## Table of lattice parameter a, elastic constant C44 and bulk modulus for crystals with the antifluorite structure

Below are the lattice parameter a, elastic constant C44 and bulk modulus of 8 crystals with the antifluorite structure. They were calculated with PET-OMat-S. The program was UPET. The mean atomic mass is fixed by the composition. It was not calculated.

```
crystal	a (Å)	C44 (GPa)	bulk modulus (GPa)	mean atomic mass (u)
K2S	7.470	7	20	36.8
Cu2C	4.973	56	180	46.4
Co2P	5.155	87	220	49.6
Ca2Sn	7.569	18	31	66.3
Rb2S	7.836	6	16	67.7
In2Cu	6.370	22	55	97.7
Cs2S	8.231	4	13	99.3
Cd2Pt	6.465	12	82	140.0
```

Crystals with a higher elastic constant C44 mostly have a higher bulk modulus as well. Compare Ca2Sn with Cd2Pt. The elastic constant C44 is higher for Ca2Sn (18 GPa against 12 GPa). The bulk modulus is lower for Ca2Sn (31 GPa against 82 GPa). This runs against the tendency. 3 crystals in the table contain sulfur. Their mean bulk modulus is 16 GPa. The mean for the other crystals is 114 GPa. The highest bulk modulus belongs to Co2P. The lowest bulk modulus belongs to Cs2S.